Each row is one of 9 crystals of two elements. The columns give volume per atom, density and degree of spin polarisation near the Fermi level. Every value was calculated with LDA, using VASP.

```
crystal             volume per atom (Å³)  density (g/cm³)  degree of spin polarisation (%)
CeTe (zinc blende)                42.926              5.2                            80.78
Fe2Si (P-3m1)                     10.173              7.6                            31.88
CeTe (CsCl type)                  26.494              8.4                            75.15
Fe7Co (Im-3m)                     10.459              8.9                            20.52
Fe3Co (Cmmm)                      10.421              9.0                             7.00
Mn3Co (Cmmm)                      10.183              9.1                             2.90
Co3Rh (P2_1/m)                    10.930             10.6                             5.43
Fe2Pd3 (R-3m)                     13.133             10.9                            39.97
CoRh (Pmmn)                       11.814             11.4                             8.37
```

Sorting by degree of spin polarisation near the Fermi level roughly sorts by volume per atom too. The crystals with a higher degree of spin polarisation near the Fermi level mostly show a larger volume per atom. The trend fails for Fe2Si and Co3Rh. By degree of spin polarisation near the Fermi level, Fe2Si is ahead: 31.88 % against 5.43 %. By volume per atom, the result is smaller for Fe2Si: 10.173 Å³ against 10.930 Å³. The degree of spin polarisation near the Fermi level spans from 2.90 % for Mn3Co to 80.78 % for CeTe (zinc blende).